### On the lattice parameter c and mean nearest-neighbour distance of crystals of space group I4mm

PBEsol+U calculations in SIESTA give the lattice parameter c and mean nearest-neighbour distance shown below for 10 crystals of space group I4mm.

\begin{tabular}{lrr}
\hline
crystal & c (Å) & mean nearest-neighbour distance (Å) \\
\hline
CsKMnF4 & 13.961 & 2.31 \\
RbKMnF4 & 13.486 & 2.27 \\
KMnTlF4 & 13.427 & 2.25 \\
KNaMnF4 & 12.583 & 2.16 \\
TaNbO5 & 9.561 & 1.91 \\
TaSbO5 & 9.275 & 1.90 \\
ZrWO5 & 9.688 & 1.87 \\
WSnO5 & 9.347 & 1.86 \\
TiWO5 & 9.170 & 1.85 \\
TaVO5 & 9.110 & 1.80 \\
\hline
\end{tabular}

With 2.31 Å, CsKMnF4 tops the table in mean nearest-neighbour distance. At the bottom is TaVO5, with 1.80 Å. Broadly, a crystal with a larger mean nearest-neighbour distance also has a larger lattice parameter c. Compared with ZrWO5, TaNbO5 has a larger mean nearest-neighbour distance (1.91 Å, 1.87 Å) and still a smaller lattice parameter c (9.561 Å, 9.688 Å).